## Table of substitution energy and change in volume per atom for copper-doped crystals

For each of 15 copper-doped crystals, the substitution energy and change in volume per atom were calculated with PET-OMat-S in UPET 0.3.1 and entered in the table below.

```
crystal    crystal structure                                                             defect  substitution energy (eV)  change in volume (%)
Li4TiNb3                R-3m  Cu-doped, −1% biaxial strain in the (111) plane, cell of 32 atoms                    −1.058                  −0.1
Pd                       fcc                                         Cu-doped, cell of 27 atoms                    −0.259                  −0.8
AlAg                    R-3m                                         Cu-doped, cell of 32 atoms                     0.032                  −1.1
Ti2Zn                 I4/mmm                                         Cu-doped, cell of 27 atoms                     0.175                  −0.6
NaZnSb                P4/nmm                                         Cu-doped, cell of 24 atoms                     0.251                  −2.0
Ag                  P6_3/mmc                                         Cu-doped, cell of 36 atoms                     0.365                  −0.8
AlCo2Ni               I4/mmm                                         Cu-doped, cell of 32 atoms                     0.462                   0.4
SrZn2P2                P-3m1                                         Cu-doped, cell of 30 atoms                     0.639                  −0.8
NiSbS                  P2_13                                         Cu-doped, cell of 24 atoms                     0.699                   1.2
AlNi                  P4/mmm  Cu-doped, −1% biaxial strain in the (001) plane, cell of 32 atoms                     0.784                   0.4
NiPdSiGe                P2_1                                         Cu-doped, cell of 32 atoms                     0.818                   0.8
MgAg3                 I4/mmm                                         Cu-doped, cell of 32 atoms                     1.003                  −1.1
CdAg2SiS4             Pmn2_1                                         Cu-doped, cell of 32 atoms                     1.049                  −2.5
PtIrMo6                 Pm-3                                         Cu-doped, cell of 32 atoms                     1.085                  −0.5
Zn2CdSe3                P3m1                                         Cu-doped, cell of 24 atoms                     1.354                  −1.0
```

As far as this table goes, the change in volume per atom does not follow the substitution energy in any clear way. The 4 crystals that contain nickel have a mean change in volume per atom of 0.7 %, the remainder one of −1.0 %. The change in volume per atom ranges from −2.5 % for Cu-doped CdAg2SiS4 to 1.2 % for Cu-doped NiSbS.